Worked example: volumes per atom of crystals of four elements

Consider the following 13 crystals of four elements. Their volumes per atom were calculated using VASP 6.6.1 at the PBE+D3(BJ) level, and the results are given in the table. Unlike the other columns, the mean atomic mass needs no calculation beyond the formula itself.

| crystal | structure | volume per atom (Å³) | mean atomic mass (u) |
|---|---|---|---|
| InBi2SbTe6 | Cm | 32.183 | 142 |
| InBiSb6Te12 | Pm | 31.644 | 129 |
| NbBi2SbBr2 | P-6m2 | 25.873 | 132 |
| Sn4Te2SeS5 | Pm | 25.229 | 81 |
| Re3Te2Se2Br | P-1 | 24.830 | 131 |
| PtWTe2Se2 | P3m1 | 22.401 | 132 |
| TaSn4SeS9 | P3m1 | 21.962 | 68 |
| VWMo2Se8 | Pm | 19.574 | 88 |
| WMoSe2S2 | P3m1 | 18.487 | 84 |
| CdCu2SnS4 | C2 | 17.537 | 61 |
| CdGeCl2O2 | Pmm2 | 17.520 | 48 |
| ReWMo2S8 | Imm2 | 17.173 | 68 |
| MoSnTeO8 | P3m1 | 16.385 | 43 |

The volume per atom and the mean atomic mass broadly rise together: the crystals with a larger volume per atom are, for the most part, those with a higher mean atomic mass. Compare InBiSb6Te12 with PtWTe2Se2. The volume per atom of InBiSb6Te12 is larger (31.644 Å³ against 22.401 Å³), while its mean atomic mass is lower (129 u against 132 u). A further case runs against the trend. For Sn4Te2SeS5 the volume per atom is 25.229 Å³ and for VWMo2Se8 it is 19.574 Å³, so Sn4Te2SeS5 has the larger volume per atom. Even so, the mean atomic mass of Sn4Te2SeS5, 81 u, is lower than the 88 u of VWMo2Se8. Compare PtWTe2Se2 and TaSn4SeS9. Their volumes per atom are nearly equal (22.401 Å³ and 21.962 Å³), whereas the mean atomic mass is 132 u for the one and 68 u for the other. If we group together the 3 crystals that contain bismuth, their volumes per atom average 29.900 Å³. The other crystals average 20.110 Å³. Looking down the volume per atom column, the values run from 16.385 Å³ for MoSnTeO8 up to 32.183 Å³ for InBi2SbTe6.